In UPET 0.3.1, with PET-OMAD-S, the mean nearest-neighbour distance and transverse speed of sound were calculated for 9 crystals of space group Pm, and the table reports the results.

| crystal | mean nearest-neighbour distance (Å) | transverse speed of sound (km/s) |
|---|---|---|
| HfPt3Si4 | 2.48 | 2.01 |
| Pd4SiGe3 | 2.47 | 2.35 |
| ZrHf3Ti2N6 | 2.18 | 3.76 |
| Hg6Sn2TeSe7 | 2.78 | 1.34 |
| Hf2TiIrSi4 | 2.50 | 2.49 |
| Cu4Bi3SbS8 | 2.34 | 1.96 |
| Sc4Al3GaN8 | 2.08 | 5.72 |
| AlIn5Sb4As2 | 2.67 | 2.01 |
| Sn6Te2Se3S | 2.95 | 1.90 |

Of all entries, Sn6Te2Se3S shows the largest mean nearest-neighbour distance and Sc4Al3GaN8 the smallest, with 2.95 Å and 2.08 Å respectively. The mean nearest-neighbour distance and the transverse speed of sound tend to move in opposite directions: crystals with a larger mean nearest-neighbour distance mostly show a lower transverse speed of sound. Compare Hf2TiIrSi4 and Cu4Bi3SbS8. Although the mean nearest-neighbour distance of Hf2TiIrSi4 is larger (2.50 Å against 2.34 Å), its transverse speed of sound (2.49 km/s) is higher than the 1.96 km/s of Cu4Bi3SbS8.